Results for elemental crystals: estimated Vickers hardness, Debye temperature and maximum zone-centre phonon frequency without LO shift

All values in the table were calculated with PET-OMat-S using UPET. They cover the estimated Vickers hardness, Debye temperature and maximum zone-centre phonon frequency without LO shift of 8 elemental crystals.

<table>
<tr><th>crystal</th><th>structure</th><th>estimated Vickers hardness (GPa)</th><th>elastic Debye temperature (K)</th><th>max. phonon at Γ, no LO shift (cm⁻¹)</th></tr>
<tr><td>C</td><td>diamond</td><td>74.5</td><td>2160</td><td>1243.79</td></tr>
<tr><td>Si</td><td>C2/m</td><td>7.8</td><td>578</td><td>522.47</td></tr>
<tr><td>Si</td><td>Cmcm</td><td>6.8</td><td>545</td><td>509.86</td></tr>
<tr><td>Si</td><td>P6_3/mmc</td><td>9.6</td><td>635</td><td>506.21</td></tr>
<tr><td>Si</td><td>diamond</td><td>9.0</td><td>616</td><td>506.18</td></tr>
<tr><td>Ge</td><td>diamond</td><td>6.3</td><td>329</td><td>277.19</td></tr>
<tr><td>Sn</td><td>P6_3/mmc</td><td>2.8</td><td>184</td><td>178.57</td></tr>
<tr><td>Sn</td><td>diamond</td><td>2.7</td><td>181</td><td>177.96</td></tr>
</table>

C has the highest maximum zone-centre phonon frequency without LO shift in the table (1243.79 cm⁻¹), and Sn (diamond) has the lowest maximum zone-centre phonon frequency without LO shift (177.96 cm⁻¹). A higher maximum zone-centre phonon frequency without LO shift mostly goes with a higher Debye temperature. Si (C2/m) has a higher maximum zone-centre phonon frequency without LO shift than Si (P6_3/mmc), 522.47 cm⁻¹ against 506.21 cm⁻¹, but a lower Debye temperature, 578 K against 635 K. This runs against the trend.